Crystals of space group P2/m and their bulk modulus, minimum optical phonon frequency and shear modulus

The table below lists the bulk modulus, minimum optical phonon frequency and shear modulus of 15 crystals of space group P2/m, calculated with SevenNet-l3i5 in SevenNet 0.13.0.

| crystal | bulk modulus (GPa) | min. optical phonon at Γ (cm⁻¹) | shear modulus (GPa) |
|---|---|---|---|
| InCu7O4 | 64.06 | 49 | 9 |
| HfSiGe2O8 | 225.96 | 116 | 128 |
| NbMoTe2Se2 | 16.47 | −105 | 8 |
| HfZn4SnO8 | 149.04 | 48 | 57 |
| ZrCrAgSe4 | 44.66 | 19 | 13 |
| HfRu2MoO8 | 197.46 | 78 | 65 |
| ZrCrAgTe4 | 33.02 | 25 | 11 |
| HfTi2SiO8 | 223.95 | 76 | 106 |
| FeCo2Pt | 217.60 | −31 | 78 |
| TiRu3O8 | 234.05 | 64 | 74 |
| TaNb3Se8 | 74.01 | 50 | 43 |
| Mg4HfSnO8 | 130.70 | 72 | 70 |
| Ni2CuPdSn4 | 96.46 | 32 | 20 |
| YAl2GaN4 | 213.57 | 80 | 101 |
| AlAgSb4O12 | 125.38 | 13 | 45 |

- Start with the extremes: the minimum optical phonon frequency is highest for HfSiGe2O8, at 116 cm⁻¹, and lowest for NbMoTe2Se2, at −105 cm⁻¹.
- As a rule, the higher the minimum optical phonon frequency, the higher the shear modulus, though not without exceptions.
- An exception is InCu7O4: its minimum optical phonon frequency is higher than that of FeCo2Pt (49 cm⁻¹ against −31 cm⁻¹), yet its shear modulus is lower (9 GPa against 78 GPa).
- Averaged over the 3 crystals that contain selenium, the minimum optical phonon frequency is −12 cm⁻¹. The remaining crystals average 52 cm⁻¹.

Negative entries here are imaginary frequencies written as negative numbers. Each one shows that the structure is not stable in this form.